In the table I have put together the defect formation energy and maximum shift of a host atom of 8 point defects in crystals that contain zirconium. I calculated every value myself in Quantum ESPRESSO at the PBEsol level.

| crystal | crystal structure | defect | defect formation energy (eV) | max. shift of a host atom (Å) |
|---|---|---|---|---|
| ZrPd3 | Cu3Au type | Pd-on-Zr antisite, cell of 32 atoms | -1.085 | 0.0 |
| Zr2SeC | R-3m | C vacancy, cell of 27 atoms | 3.187 | 0.1 |
| Zr2Ti2CN3 | R3m | N vacancy (site 2 of 3), cell of 31 atoms | 3.136 | 0.1 |
| ZrHf3O8 | I-42m | Zr interstitial, cell of 25 atoms | 3.314 | 0.2 |
| ZrNbCN | P4/mmm | O interstitial, cell of 33 atoms | 1.008 | 0.3 |
| BaZr2PbO6 | Amm2 | O vacancy (3-fold site), cell of 29 atoms | 5.067 | 0.3 |
| Ba3ZrRu2O9 | P6_3/mmc | Ru vacancy, cell of 29 atoms | 4.440 | 0.5 |
| Ba2ZrTiO6 | Fm-3m | Ti-on-Ba antisite, cell of 30 atoms | 3.339 | 0.6 |

Crystals with a larger maximum shift of a host atom mostly have a higher defect formation energy as well, though this is a tendency and not a strict rule. An example that breaks the pattern is the O interstitial in ZrNbCN compared with the C vacancy in Zr2SeC. Its maximum shift of a host atom (0.3 Å) is larger than that of the C vacancy in Zr2SeC (0.1 Å), and still its defect formation energy (1.008 eV) is lower than the 3.187 eV of the C vacancy in Zr2SeC. The Ti-on-Ba antisite in Ba2ZrTiO6 and the O vacancy in BaZr2PbO6 also do not follow the pattern. With 0.6 Å, the Ti-on-Ba antisite in Ba2ZrTiO6 has the larger maximum shift of a host atom of the two (the O vacancy in BaZr2PbO6 has 0.3 Å), but its defect formation energy is lower: 3.339 eV for the Ti-on-Ba antisite in Ba2ZrTiO6 and 5.067 eV for the O vacancy in BaZr2PbO6. I found the highest defect formation energy for the O vacancy in BaZr2PbO6, at 5.067 eV, while the lowest belongs to the Pd-on-Zr antisite in ZrPd3, at -1.085 eV. I split the table into the 4 crystals that contain oxygen and the rest. The first group has a mean defect formation energy of 4.040 eV, the second one of 1.562 eV. For the defects, which are neutral, the energies are calculated with the pure elements as the source and sink of atoms.